**Computed outward shift of the neighbours and defect formation energy across sulfur vacancies**

The following table gives outward shift of the neighbours and defect formation energy for each of 18 sulfur vacancies, as calculated at the PET-OMAD-S level in UPET.

| crystal | crystal structure | defect | mean outward shift of neighbours (Å) | defect formation energy (eV) |
|---|---|---|---|---|
| HfWTe3S | – | S vacancy, sheet, cell of 35 atoms | -0.06 | 3.297 |
| NiS | P4_2/mmc | S vacancy, cell of 31 atoms | -0.06 | 3.244 |
| NbWS4 | – | S vacancy (next to 2 Nb and 1 W), sheet, cell of 35 atoms | 0.01 | 2.991 |
| NbReMoS6 | – | S vacancy (next to 2 Mo and 1 Nb), sheet, cell of 26 atoms | 0.02 | 2.815 |
| ZrHf2SeS5 | – | S vacancy (site 1 of 3), sheet, cell of 35 atoms | 0.40 | 2.790 |
| Cd3TeSeS | P3m1 | S vacancy, cell of 23 atoms | -0.25 | 2.604 |
| Cd2TeS | P3m1 | S vacancy, −0.75% biaxial strain in the (0001) plane, cell of 35 atoms | -0.29 | 2.542 |
| Pb7SeS6 | C2/m | S vacancy (site 2 of 3), cell of 27 atoms | -0.10 | 2.159 |
| Cd4HgS5 | R3m | S vacancy (site 3 of 5), cell of 29 atoms | -0.29 | 2.098 |
| Nb2PdS6 | – | S vacancy (site 2 of 3), sheet, cell of 26 atoms | 0.03 | 2.058 |
| CdPb2SeS2 | P3m1 | S vacancy (next to 6 Pb), cell of 23 atoms | -0.10 | 2.054 |
| Pt2TeS | – | S vacancy, sheet, cell of 35 atoms | 0.16 | 2.029 |
| Ge2TeS | R3m | S vacancy, cell of 27 atoms | 0.02 | 1.998 |
| SnPbSeS | Pmm2 | S vacancy, cell of 31 atoms | -0.16 | 1.855 |
| GeS | R3m | S vacancy, cell of 31 atoms | -0.18 | 1.792 |
| Hf2SnS6 | – | S vacancy (next to 1 Hf and 2 Sn), sheet, cell of 26 atoms | 0.10 | 1.608 |
| MgS | rock salt | S vacancy, cell of 31 atoms | -0.06 | 1.335 |
| NaS | P6_3/mmc | S vacancy, cell of 31 atoms | -0.31 | 0.773 |

Of all entries, the S vacancy in NaS shows the smallest outward shift of the neighbours, -0.31 Å, and the S vacancy in ZrHf2SeS5 the largest, 0.40 Å. For these crystals, knowing the outward shift of the neighbours says little about the defect formation energy. Averaged over the 3 crystals that contain hafnium, the outward shift of the neighbours is 0.15 Å. For the remaining crystals the average is -0.10 Å. The defects are treated as neutral. Atoms added or removed are exchanged with the pure elements, and the energies are given on that basis.